## Longitudinal speed of sound, Young's modulus and Debye temperature of crystals that contain ytterbium

The rows hold 6 crystals that contain ytterbium. Their longitudinal speed of sound, Young's modulus and Debye temperature are calculated values, obtained with PBE in VASP. Mean atomic mass comes from the formula alone, not from the calculations.

\begin{tabular}{lrrrrr}
\hline
crystal & structure & longitudinal speed of sound (km/s) & mean atomic mass (u) & Young's modulus (GPa) & elastic Debye temperature (K) \\
\hline
Ba2YbSbO6 & Fm-3m & 5.8 & 67 & 212.83 & 458 \\
YbZrSi2 & Amm2 & 5.1 & 80 & 152.31 & 371 \\
YbScSi2 & Amm2 & 5.1 & 69 & 124.22 & 364 \\
Yb4SO3 & Pm-3m & 4.3 & 97 & 167.48 & 343 \\
Yb4S3O & Pm-3m & 4.1 & 101 & 120.87 & 298 \\
Yb3SnO & Pm-3m & 3.6 & 131 & 125.32 & 272 \\
\hline
\end{tabular}

Crystals with a higher longitudinal speed of sound tend to have a lower mean atomic mass. The longitudinal speed of sound ranges from 3.6 km/s for Yb3SnO to 5.8 km/s for Ba2YbSbO6.